Calculated minimum direct gap, electron affinity and ionisation energy of films with (11-20) faces

Using GPAW and HSE06@PBE, we obtained the minimum direct gap, electron affinity and ionisation energy of 17 films with (11-20) faces, listed in the table that follows. We used structures that had previously been relaxed with PBE.

| crystal | crystal structure | film | minimum direct gap (eV) | electron affinity (eV) | ionisation energy (eV) |
|---|---|---|---|---|---|
| LiGaS2(11-20) | R3m | 5.4 Å | 3.48 | 3.462 | 6.8 |
| CdS(11-20) | wurtzite | 10.5 Å | 2.55 | 4.183 | 6.7 |
| GaAlN2(11-20) | P3m1 | 6.3 Å | 3.41 | 3.321 | 6.7 |
| Mg2SeS(11-20) | R3m | 6.2 Å | 3.68 | 2.958 | 6.6 |
| ZnCdHgS3(11-20) | P3m1 | 8.2 Å | 2.30 | 4.283 | 6.6 |
| AlN(11-20) | wurtzite | 4.7 Å | 3.24 | 3.008 | 6.2 |
| AlGa2P3(11-20) | P3m1 | 5.8 Å | 1.40 | 4.784 | 6.0 |
| BeCdHgTe3(11-20) | P3m1 | 4.5 Å | 2.60 | 3.255 | 5.9 |
| MgSiN2(11-20) | P3m1 | 9.3 Å | 3.00 | 2.663 | 5.7 |
| Y2O3(11-20) | P-3m1 | 7.3 Å | 4.34 | 1.393 | 5.6 |
| In3AsP2(11-20) | P3m1 | 6.4 Å | 1.52 | 4.295 | 5.5 |
| LiGaAsI(11-20) | R3m | 12.4 Å | 1.73 | 3.767 | 5.5 |
| GaInAsP(11-20) | R3m | 8.3 Å | 1.79 | 3.692 | 5.5 |
| Ca3Se2S(11-20) | P-6m2 | 10.2 Å | 3.22 | 2.088 | 5.2 |
| BaSr2PbO4(11-20) | – | 8 Å, Pb at the surface | 4.12 | 1.214 | 5.2 |
| SiGe3(11-20) | R3m | 10.0 Å, H-capped | 1.61 | 3.296 | 4.8 |
| Li4IN(11-20) | R-3m | 3.9 Å | 2.39 | 1.977 | 4.4 |

Broadly, where the minimum direct gap is larger, the electron affinity is smaller. LiGaS2(11-20) and Li4IN(11-20) run against this pattern. LiGaS2(11-20) has the larger minimum direct gap (3.48 eV vs. 2.39 eV), and still its electron affinity, 3.462 eV, is larger than the 1.977 eV found for Li4IN(11-20). Averaged over the 3 crystals that contain phosphorus, the minimum direct gap is 1.57 eV. For the remaining crystals it is 2.98 eV.